# A table of films with (001) faces and their ionisation energy, electron affinity, mean nearest-neighbour distance and band gap

Below you will find 8 films with (001) faces, each with its ionisation energy, electron affinity, mean nearest-neighbour distance and band gap. These numbers were calculated, not measured: the method is PBEsol, and the program is VASP.

```
crystal         crystal structure                    film  ionisation energy (eV)  electron affinity (eV)  mean nearest-neighbour distance (Å)  band gap (eV)
AlGaSi2O7(001)                  –  9 Å, Ga at the surface                   6.784                     2.8                                 1.65          4.012
SnF2(001)                P4_12_12                  10.2 Å                   5.455                     2.7                                 2.10          2.800
HfTiO4(001)                  P2_1                  10.1 Å                   4.502                     1.9                                 1.96          2.638
ZrO2(001)                  rutile                   4.8 Å                   4.686                     2.2                                 2.00          2.529
AlGaO3(001)                  C2/m                  22.2 Å                   6.691                     4.8                                 1.80          1.936
ZnP2(001)                P4_12_12                   9.2 Å                   5.056                     3.7                                 2.22          1.373
BaZrS3(001)                  Pnma                  13.9 Å                   5.745                     4.8                                 2.57          0.951
Ge3Sn2O10(001)                  –  7 Å, Sn at the surface                   5.689                     5.5                                 1.91          0.173
```

Of all the crystals in the table, AlGaSi2O7(001) has the largest band gap, 4.012 eV, and Ge3Sn2O10(001) has the smallest, 0.173 eV. Crystals with a larger electron affinity mostly have a smaller band gap. Here is one case that does not fit: the electron affinity is 2.8 eV for AlGaSi2O7(001) and 1.9 eV for HfTiO4(001), while the band gap is 4.012 eV for AlGaSi2O7(001) and 2.638 eV for HfTiO4(001), so AlGaSi2O7(001) has the larger band gap of the two.